The table lists the formation energy and maximum atomic spin moment of 11 crystals of space group P6/mmm, calculated with PBE in VASP. The column for mean atomic mass is derived from the formula alone.

| crystal | formation energy (eV/atom) | max. spin moment of an atom (μB) | mean atomic mass (u) |
|---|---|---|---|
| YMn2Ni3 | -0.181 | 3.34 | 62 |
| ZrFe6Sn6 | -0.074 | 2.34 | 88 |
| Lu2Mn3Co4C3 | -0.110 | 1.77 | 66 |
| La3Co13B2 | -0.140 | 1.54 | 67 |
| YNi5 | -0.330 | 0.36 | 64 |
| CaCo6B4 | -0.162 | 0.13 | 40 |
| AlNi6Sn6 | -0.112 | 0.00 | 84 |
| SrIn3Ni2Ag6 | -0.031 | 0.00 | 100 |
| Y2NiSi3 | -0.864 | 0.00 | 53 |
| V7Cu3B2C6 | 0.115 | 0.00 | 36 |
| BaAl9Co2 | -0.423 | 0.00 | 42 |

Across the table, knowing the maximum atomic spin moment of a crystal says little about its mean atomic mass. It is not clear from calculations of this kind whether all of these crystals can be made. Some are known only on paper.